### Films with (0001) faces that contain oxygen compared by surface energy, ionisation energy and band gap

Below are surface energy, ionisation energy and band gap for 7 films with (0001) faces that contain oxygen. All values come from r2SCAN calculations run in GPAW 26.7.0.

```
crystal       crystal structure    film  surface energy (J/m²)  ionisation energy (eV)  band gap (eV)
MgSiO3(0001)                R-3   4.6 Å                   1.27                   4.611          3.757
In2O3(0001)                R-3c  12.3 Å                   1.35                   6.400          1.803
ScInO3(0001)                R-3   9.6 Å                   1.34                   6.545          3.484
LuOF(0001)                 R-3m   6.2 Å                   1.20                   6.744          4.988
SnO2(0001)               P3_221   6.3 Å                   1.06                   8.037          1.903
SiO2(0001)               P3_221   5.5 Å                   2.52                   8.591          4.316
GeO2(0001)               P3_221   7.6 Å                   1.00                   8.593          3.429
```

The largest band gap belongs to LuOF(0001) with 4.988 eV, the smallest band gap to In2O3(0001) with 1.803 eV. Knowing the surface energy of a crystal in this table says little about its band gap. The surface energy hardly separates In2O3(0001) (1.35 J/m²) from ScInO3(0001) (1.34 J/m²), while the band gap does, with 1.803 eV against 3.484 eV.